Crystals of four elements: density and formation energy

The table lists density and formation energy for 10 crystals of four elements, calculated with PBEsol in the unnamed code.

| crystal | density (g/cm³) | formation energy (eV/atom) |
|---|---|---|
| Cd3Cu2Sn3O8 (C2) | 6.806 | -0.9928 |
| LuYAl2O6 (P4/mmm) | 6.983 | -3.2320 |
| Sc4Pd3PtSb4 (P-43m) | 7.855 | -1.1013 |
| ZrSnPb2O6 (Amm2) | 8.469 | -1.9927 |
| InB3P2N2 (Cm) | 3.790 | -0.0684 |
| ScInGe2O7 (C2) | 4.952 | -2.1422 |
| Al2GaInS6 (R3) | 3.890 | -0.8337 |
| Mg3SnTe2S2 (P4/mmm) | 4.483 | -0.8149 |
| HfV2WO8 (Cmm2) | 7.551 | -2.5817 |
| HfNb2WO8 (Cmm2) | 7.962 | -2.5980 |

The highest density in the table belongs to ZrSnPb2O6 (8.469 g/cm³), the lowest to InB3P2N2 (3.790 g/cm³). The data show a tendency for density to decrease as formation energy increases: entries with a higher formation energy mostly have a lower density. Compared with LuYAl2O6, ZrSnPb2O6 has a higher formation energy (-1.9927 eV/atom against -3.2320 eV/atom) but a higher density (8.469 g/cm³ against 6.983 g/cm³), contrary to the tendency. Sc4Pd3PtSb4 and ScInGe2O7 also depart from the tendency. Sc4Pd3PtSb4 has the higher formation energy, -1.1013 eV/atom compared with -2.1422 eV/atom, but its density of 7.855 g/cm³ is higher than the 4.952 g/cm³ of ScInGe2O7. Separating the 3 crystals that contain indium from the others gives mean densities of 4.211 g/cm³ and 7.158 g/cm³, respectively.